Using MACE with MACE-MPA-0, we computed the formation energy, density and mean nearest-neighbour distance of 14 crystals of space group P2_1/m. The table gives the values.

```
crystal     formation energy (eV/atom)  density (g/cm³)  mean nearest-neighbour distance (Å)
Zr2NiPt                        -0.7506              9.9                                 2.72
Pd3Ir                           0.0958             14.1                                 2.71
Ba2GeSe2S2                     -1.4014              4.4                                 2.55
ZnAl2Ni                        -0.2472              5.2                                 2.45
Ta2NiPtSi2                     -0.7154             13.0                                 2.43
Ti2Ni2SiGe                     -0.7651              6.3                                 2.42
TiVSi2                         -0.6134              4.7                                 2.42
Al6S7                          -0.8133              2.7                                 2.40
NiPt3Si4                       -0.6363             10.9                                 2.38
YCdBrO2                        -2.2619              4.8                                 2.33
Ge2SnN4                         0.0180              5.4                                 1.88
BaTiAl2O6                      -2.8973              3.9                                 1.87
BeAl2O4                        -3.0657              2.8                                 1.72
Na2SnPCO7                      -1.9970              3.1                                 1.65
```

In most cases, the crystals with the higher density also showed the higher formation energy. Ta2NiPtSi2 and Ge2SnN4 went against the tendency. The density was higher for Ta2NiPtSi2 (13.0 g/cm³) than for Ge2SnN4 (5.4 g/cm³), while the formation energy of Ta2NiPtSi2 (-0.7154 eV/atom) was lower than that of Ge2SnN4 (0.0180 eV/atom). We saw the same kind of deviation for Ti2Ni2SiGe and TiVSi2. Here Ti2Ni2SiGe showed the higher density (6.3 g/cm³, compared with 4.7 g/cm³ for TiVSi2), but the formation energy computed for Ti2Ni2SiGe, -0.7651 eV/atom, was lower than the -0.6134 eV/atom computed for TiVSi2. The mean formation energy was -2.5555 eV/atom among the 4 crystals that contain oxygen and -0.5829 eV/atom among the rest. The formation energy was highest for Pd3Ir (0.0958 eV/atom) and lowest for BeAl2O4 (-3.0657 eV/atom).

Some of these crystals exist only on paper, and calculations of this kind do not tell whether they can be made.